### Crystals that contain rhodium: formation energy, net spin moment per atom and maximum zone-centre phonon frequency without LO shift

Below are 7 crystals that contain rhodium with their formation energy, net spin moment per atom and maximum zone-centre phonon frequency without LO shift. Each value was calculated in the unnamed plane-wave code with LDA.

| crystal | structure | formation energy (eV/atom) | net moment per atom (μB) | max. phonon at Γ, no LO shift (cm⁻¹) |
|---|---|---|---|---|
| MnRhP4 | P2/m | −0.70 | 0.0 | 470.6 |
| CuRhF8 | Imm2 | −1.46 | 0.2 | 694.7 |
| MnZnNiRh | Pmmm | −0.12 | 1.0 | 293.5 |
| MnAlNiRh | Pmmm | −0.40 | 1.1 | 364.5 |
| MnGaNiRh | Pmmm | −0.27 | 1.1 | 275.8 |
| MnInNiRh | Pmmm | −0.07 | 1.1 | 255.2 |
| MnCoRhGe | F-43m | −0.23 | 1.2 | 258.6 |

- As a rule of thumb, a higher formation energy comes with a lower maximum zone-centre phonon frequency without LO shift in this table. Some crystals do not follow it.
- One exception is MnZnNiRh. It has a higher formation energy than MnGaNiRh (−0.12 eV/atom against −0.27 eV/atom), but its maximum zone-centre phonon frequency without LO shift is higher (293.5 cm⁻¹ against 275.8 cm⁻¹).
- Replacing one element by the next one down its group raises the formation energy each time: MnAlNiRh −0.40 eV/atom, MnGaNiRh −0.27 eV/atom, MnInNiRh −0.07 eV/atom.
- Of the crystals listed, 4 contain nickel. On average their formation energy is −0.22 eV/atom. The other crystals average −0.80 eV/atom.
- The highest formation energy belongs to MnInNiRh (−0.07 eV/atom). The lowest formation energy belongs to CuRhF8 (−1.46 eV/atom).